# Iron-doped crystals: change in volume per atom, distance to the site's neighbours and density of states near the Fermi level

For 13 iron-doped crystals, the change in volume per atom, distance to the site's neighbours and density of states near the Fermi level were calculated with HSE06 using the unnamed code, and the results are collected in the table below.

\begin{tabular}{lrrrrr}
\hline
crystal & crystal structure & defect & change in volume (\%) & mean distance to neighbours (Å) & DOS within 0.4 eV of the Fermi level (states/eV per atom) \\
\hline
NbCr2 & cubic Laves & Fe-doped, cell of 24 atoms & -0.58 & 2.4279 & 0.663 \\
Ru & hcp & Fe-doped, cell of 36 atoms & 0.02 & 2.6659 & 0.597 \\
Ni2Ge & P6\_3/mmc & Fe-doped, cell of 36 atoms & 0.63 & 2.5461 & 0.382 \\
MnNi3 & Cu3Au type & Fe-doped, cell of 32 atoms & 1.02 & 2.5617 & 0.309 \\
MoP & WC type & Fe-doped, cell of 36 atoms & -0.22 & 2.4225 & 0.299 \\
Al3Ni2 & P-3m1 & Fe-doped, cell of 45 atoms & -0.02 & 2.5013 & 0.246 \\
Cu3Sn & P6\_3/mmc & Fe-doped, cell of 24 atoms & -2.06 & 2.6845 & 0.239 \\
MnAl12 & Im-3 & Fe-doped, cell of 52 atoms & -0.10 & 2.6501 & 0.229 \\
PtTe2 & CdI2 type & Fe-doped, cell of 27 atoms & -1.40 & 2.5716 & 0.202 \\
TaAl3 & I4/mmm & Fe-doped, cell of 36 atoms & 0.03 & 2.8068 & 0.164 \\
TiRu & CsCl type & Fe-doped, cell of 32 atoms & -0.59 & 2.6183 & 0.161 \\
Ba2IrO4 & I4/mmm & Fe-doped, cell of 35 atoms & 0.54 & 2.0388 & 0.118 \\
WSi2 & I4/mmm & Fe-doped, cell of 27 atoms & -0.60 & 2.5841 & 0.073 \\
\hline
\end{tabular}

- There is no evident trend linking the change in volume per atom to the distance to the site's neighbours across these entries.
- Fe-doped Ni2Ge and Fe-doped PtTe2 have almost the same distance to the site's neighbours (2.5461 Å and 2.5716 Å) but a clearly different change in volume per atom (0.63 % and -1.40 %).
- In terms of distance to the site's neighbours, Fe-doped TaAl3 (2.8068 Å) and Fe-doped Ba2IrO4 (2.0388 Å) mark the two ends of the range.